### Calculated bulk modulus, longitudinal speed of sound, Debye temperature and elastic constant C11 of crystals of space group R3m

Listed below are the bulk modulus, longitudinal speed of sound, Debye temperature and elastic constant C11 of 11 crystals of space group R3m, as calculated with PBEsol in VASP.

```json
[
  {"crystal": "B2PN", "bulk modulus (GPa)": 222, "longitudinal speed of sound (km/s)": 12.14, "elastic Debye temperature (K)": 1215.00, "C11 (GPa)": 438},
  {"crystal": "Ga5As2P3", "bulk modulus (GPa)": 79, "longitudinal speed of sound (km/s)": 5.57, "elastic Debye temperature (K)": 388.23, "C11 (GPa)": 153},
  {"crystal": "GaSbP6", "bulk modulus (GPa)": 54, "longitudinal speed of sound (km/s)": 4.76, "elastic Debye temperature (K)": 338.05, "C11 (GPa)": 135},
  {"crystal": "Ga4SbAs2P", "bulk modulus (GPa)": 66, "longitudinal speed of sound (km/s)": 4.74, "elastic Debye temperature (K)": 310.86, "C11 (GPa)": 119},
  {"crystal": "Al3In2As5", "bulk modulus (GPa)": 65, "longitudinal speed of sound (km/s)": 4.89, "elastic Debye temperature (K)": 307.00, "C11 (GPa)": 115},
  {"crystal": "AlTlAsP", "bulk modulus (GPa)": 63, "longitudinal speed of sound (km/s)": 4.32, "elastic Debye temperature (K)": 269.70, "C11 (GPa)": 113},
  {"crystal": "AlInSbP", "bulk modulus (GPa)": 59, "longitudinal speed of sound (km/s)": 4.68, "elastic Debye temperature (K)": 283.47, "C11 (GPa)": 105},
  {"crystal": "AlCdSbSe", "bulk modulus (GPa)": 52, "longitudinal speed of sound (km/s)": 4.06, "elastic Debye temperature (K)": 230.34, "C11 (GPa)": 86},
  {"crystal": "HgCdSe2", "bulk modulus (GPa)": 52, "longitudinal speed of sound (km/s)": 3.22, "elastic Debye temperature (K)": 159.06, "C11 (GPa)": 77},
  {"crystal": "MgCdTe2", "bulk modulus (GPa)": 39, "longitudinal speed of sound (km/s)": 3.41, "elastic Debye temperature (K)": 168.89, "C11 (GPa)": 60},
  {"crystal": "RbClO3", "bulk modulus (GPa)": 17, "longitudinal speed of sound (km/s)": 3.03, "elastic Debye temperature (K)": 222.99, "C11 (GPa)": 39}
]
```

As a tendency, elastic constant C11 and longitudinal speed of sound rise together. Entries with a higher elastic constant C11 generally show a higher longitudinal speed of sound. For GaSbP6 and Al3In2As5 the tendency is reversed: elastic constant C11 135 GPa against 115 GPa, longitudinal speed of sound 4.76 km/s against 4.89 km/s, so GaSbP6 has the higher elastic constant C11 but the lower longitudinal speed of sound. A mean longitudinal speed of sound of 6.04 km/s is found for the 6 crystals that contain phosphorus, and one of 3.72 km/s for all others. Of all entries, B2PN has the highest longitudinal speed of sound (12.14 km/s) and RbClO3 the lowest (3.03 km/s).